### Table of density of states near the Fermi level, mean nearest-neighbour distance, density and formation energy for crystals of three elements

Using r2SCAN as implemented in VASP 6.6.1, the density of states near the Fermi level, mean nearest-neighbour distance, density and formation energy were computed for 8 crystals of three elements. The table summarizes these values.

| crystal | structure | DOS within 0.2 eV of the Fermi level (states/eV per atom) | mean nearest-neighbour distance (Å) | density (g/cm³) | formation energy (eV/atom) |
|---|---|---|---|---|---|
| Cr2AlGe | P6_3/mmc | 1.08 | 2.571 | 6.481 | 0.34 |
| NbV2N3 | P-6 | 0.26 | 1.958 | 6.497 | −1.25 |
| Zr3HfC4 | C2/m | 0.13 | 2.337 | 8.036 | −1.10 |
| Au3BiS4 | C2/m | 0.16 | 2.481 | 8.882 | −0.09 |
| AuSn2Pb2 | Ccc2 | 0.49 | 2.928 | 10.257 | −0.01 |
| InTlPt | half-Heusler | 0.44 | 2.828 | 12.264 | −0.32 |
| Ta2WN3 | P-6 | 0.36 | 2.072 | 14.457 | −0.90 |
| Ta6SiGe | Pm-3 | 0.99 | 2.622 | 14.618 | −0.24 |

The highest formation energy in the table belongs to Cr2AlGe (0.34 eV/atom), while NbV2N3 has the lowest (−1.25 eV/atom). Crystals with a higher formation energy tend to have a larger mean nearest-neighbour distance as well, although the relation is not strict. A case that does not fit is that of Cr2AlGe and InTlPt. The formation energy is 0.34 eV/atom for Cr2AlGe and −0.32 eV/atom for InTlPt, and the mean nearest-neighbour distance is 2.571 Å and 2.828 Å, so the crystal with the higher formation energy here has the smaller mean nearest-neighbour distance.